Maximum zone-centre phonon frequency without LO shift, lattice parameter a and density across a set of crystals of space group Pm-3m

Using SevenNet with SevenNet-l3i5, I calculated the maximum zone-centre phonon frequency without LO shift, lattice parameter a and density of 8 crystals of space group Pm-3m, as listed below.

```
crystal  max. phonon at Γ, no LO shift (cm⁻¹)  a (Å)  density (g/cm³)
VFe3N                                   563.5   3.70              7.6
AlCo3C                                  552.2   3.72              6.9
ErRh3C                                  317.4   4.17             11.2
ZnCu3O4                                 458.8   4.26              6.9
BaB6                                   1088.7   4.28              4.3
Ti3InN4                                 599.9   4.38              6.2
Hf3InN4                                 439.0   4.59             12.2
Zr3InN4                                 412.2   4.65              7.3
```

BaB6 had the highest maximum zone-centre phonon frequency without LO shift in the table (1088.7 cm⁻¹), and ErRh3C had the lowest maximum zone-centre phonon frequency without LO shift (317.4 cm⁻¹). There was a general tendency for a higher density to go with a lower maximum zone-centre phonon frequency without LO shift.

VFe3N and ZnCu3O4 did not fit this. The density of VFe3N was higher (7.6 g/cm³ against 6.9 g/cm³), but its maximum zone-centre phonon frequency without LO shift was higher, 563.5 cm⁻¹ against 458.8 cm⁻¹. Down one group, the maximum zone-centre phonon frequency without LO shift did not move consistently in one direction, as the series Ti3InN4 599.9 cm⁻¹, Zr3InN4 412.2 cm⁻¹, Hf3InN4 439.0 cm⁻¹ showed.